Computed maximum atomic spin moment, change in volume per atom and density of states near the Fermi level for point defects in crystals that contain palladium

The maximum atomic spin moment, change in volume per atom and density of states near the Fermi level of 11 point defects in crystals that contain palladium are given below. Each value is a calculated result. The calculations used r2SCAN in VASP.

```
crystal     crystal structure                      defect  max. spin moment of an atom (μB)  change in volume (%)  DOS within 0.4 eV of the Fermi level (states/eV per atom)
Ni2Pd                    Immm                      25% Pt                              0.98                  7.80                                                      0.954
Fe6CoNi2Pd               P4mm                    16.7% Ga                              3.12                  1.78                                                      0.653
NiPdGe                 P4/nmm                      25% Fe                              2.22                  1.39                                                      0.337
Fe3Co5Pd2                P3m1                    16.7% Al                              2.99                  0.77                                                      0.909
MnPd                CsCl type  Ag-doped, cell of 32 atoms                              4.18                  0.73                                                      0.483
FePd3              Cu3Au type                    12.5% Mn                              4.11                  0.35                                                      0.712
Fe2Pd3Pt3                P4mm                      25% Cu                              3.52                 -0.44                                                      0.760
LiPd2Sn               Heusler  Co-doped, cell of 32 atoms                              1.76                 -0.54                                                      0.356
Pd                        fcc                    12.5% Re                              1.35                 -0.89                                                      1.191
LiPd2Ge               Heusler  Co-doped, cell of 32 atoms                              1.69                 -1.00                                                      0.393
FeNiPdPt                 Pmmm                      25% Co                              3.37                 -2.16                                                      0.584
```

Ag-doped MnPd has the largest maximum atomic spin moment in the table, at 4.18 μB. Ni2Pd with 25% Pt has the smallest, at 0.98 μB. The density of states near the Fermi level and the maximum atomic spin moment seem unrelated in this set. Consider the 5 crystals that contain iron. On average their maximum atomic spin moment is 3.42 μB. The other crystals average 2.03 μB.